The following table gives calculated values for the density of states near the Fermi level, change in volume per atom and distance to the site's neighbours of 8 point defects in crystals that contain gallium. All values come from PBE calculations performed in the unnamed plane-wave code.

| crystal | crystal structure | defect | DOS within 0.4 eV of the Fermi level (states/eV per atom) | change in volume (%) | mean distance to neighbours (Å) |
|---|---|---|---|---|---|
| Ga4B2SbP5 | P3m1 | Zn-doped, cell of 48 atoms | 0.1 | −0.205 | 2.307 |
| Lu2Ga8Co | P4/mmm | 6.25% Al | 0.3 | −0.514 | 2.488 |
| GaInBAs3 | P3m1 | Sn-doped, cell of 24 atoms | 0.1 | 1.005 | 2.491 |
| GaNi | CsCl type | Li-doped, cell of 32 atoms | 0.5 | 0.551 | 2.569 |
| YGa5Co | P4/mmm | Pd-doped, cell of 28 atoms | 0.4 | 2.188 | 2.583 |
| GaInP2 | C2/m | As-doped, cell of 36 atoms | 0.5 | 0.704 | 2.759 |
| Ti4Al3Ga | Pmmm | Nb-doped, cell of 32 atoms | 0.8 | 0.218 | 2.846 |
| GaBi | P4/nmm | 6.25% Cd | 0.4 | 0.516 | 3.172 |

A higher density of states near the Fermi level is usually accompanied by a larger distance to the site's neighbours in this table. Not every pair follows the trend. Li-doped GaNi, whose density of states near the Fermi level is higher than that of GaBi with 6.25% Cd (0.5 states/eV per atom versus 0.4 states/eV per atom), has a distance to the site's neighbours of 2.569 Å, which is smaller than the 3.172 Å found for GaBi with 6.25% Cd. Of all the entries, GaBi with 6.25% Cd shows the largest distance to the site's neighbours (3.172 Å) and Zn-doped Ga4B2SbP5 the smallest (2.307 Å).